We report calculated minimum direct gap and density for 8 crystals that contain boron. Calculations used PBEsol+D3(BJ) in GPAW 26.7.0.

| crystal | structure | minimum direct gap (eV) | density (g/cm³) |
|---|---|---|---|
| B6P | R-3m | 2.420 | 2.669 |
| BP | zinc blende | 3.412 | 3.061 |
| BP | wurtzite | 2.695 | 3.061 |
| B2AsP | P-4m2 | 1.211 | 4.309 |
| B6Sb | R-3m | 2.550 | 4.433 |
| B3SbAsP | P3m1 | 1.644 | 5.171 |
| B2SbAs | P-4m2 | 0.800 | 5.954 |
| B6Bi | R-3m | 1.196 | 6.249 |

Crystals with a larger minimum direct gap tend to have a lower density. BP (zinc blende) deviates from this trend: its minimum direct gap (3.412 eV) exceeds that of B6P (2.420 eV), yet its density (3.061 g/cm³) is higher than that of B6P (2.669 g/cm³). Minimum direct gap is almost the same for B2AsP and B6Bi (1.211 eV, 1.196 eV), whereas their density values are 4.309 g/cm³ and 6.249 g/cm³.